Computed volume per atom, elastic constant C33 and Debye temperature for crystals of space group P6_3/mmc

The 16 crystals of space group P6_3/mmc in the table were treated with PBEsol in VASP 6.6.1, and their volume per atom, elastic constant C33 and Debye temperature are given as calculated.

```json
[
  {"crystal": "HfBeSi", "volume per atom (Å³)": 13.8, "C33 (GPa)": 253, "elastic Debye temperature (K)": 522},
  {"crystal": "Li2CuP", "volume per atom (Å³)": 13.1, "C33 (GPa)": 99, "elastic Debye temperature (K)": 528},
  {"crystal": "Li2MgPb", "volume per atom (Å³)": 22.1, "C33 (GPa)": 58, "elastic Debye temperature (K)": 250},
  {"crystal": "Li3Ag", "volume per atom (Å³)": 16.3, "C33 (GPa)": 58, "elastic Debye temperature (K)": 272},
  {"crystal": "Nb2BAs", "volume per atom (Å³)": 14.5, "C33 (GPa)": 369, "elastic Debye temperature (K)": 558},
  {"crystal": "LaZnSi", "volume per atom (Å³)": 21.7, "C33 (GPa)": 122, "elastic Debye temperature (K)": 380},
  {"crystal": "CsNa2", "volume per atom (Å³)": 53.9, "C33 (GPa)": 9, "elastic Debye temperature (K)": 107},
  {"crystal": "KNa2", "volume per atom (Å³)": 46.7, "C33 (GPa)": 11, "elastic Debye temperature (K)": 161},
  {"crystal": "CaMoN2", "volume per atom (Å³)": 11.0, "C33 (GPa)": 501, "elastic Debye temperature (K)": 757},
  {"crystal": "Zr2RuB", "volume per atom (Å³)": 16.0, "C33 (GPa)": 287, "elastic Debye temperature (K)": 324},
  {"crystal": "Au", "volume per atom (Å³)": 17.0, "C33 (GPa)": 224, "elastic Debye temperature (K)": 155},
  {"crystal": "Mg3Be", "volume per atom (Å³)": 18.3, "C33 (GPa)": 99, "elastic Debye temperature (K)": 466},
  {"crystal": "Ti3Ga", "volume per atom (Å³)": 15.7, "C33 (GPa)": 253, "elastic Debye temperature (K)": 422},
  {"crystal": "Nb2RuC", "volume per atom (Å³)": 13.5, "C33 (GPa)": 471, "elastic Debye temperature (K)": 433},
  {"crystal": "Pb3BPO3", "volume per atom (Å³)": 17.8, "C33 (GPa)": 44, "elastic Debye temperature (K)": 217},
  {"crystal": "RbLiS", "volume per atom (Å³)": 24.4, "C33 (GPa)": 45, "elastic Debye temperature (K)": 297}
]
```

Among these crystals, the elastic constant C33 is highest for CaMoN2 (501 GPa) and lowest for CsNa2 (9 GPa). Ordered by elastic constant C33, the crystals fall roughly into the reverse order of volume per atom. Zr2RuB is an exception: its elastic constant C33 is higher than that of Li2CuP (287 GPa against 99 GPa), yet its volume per atom is larger (16.0 Å³ against 13.1 Å³). Comparing LaZnSi with Li3Ag gives a further deviation, since LaZnSi combines the higher elastic constant C33 (122 GPa, against 58 GPa for Li3Ag) with the larger volume per atom (21.7 Å³, against 16.3 Å³). Averaged over the 4 crystals that contain lithium, the elastic constant C33 is 65 GPa, against 220 GPa for the rest.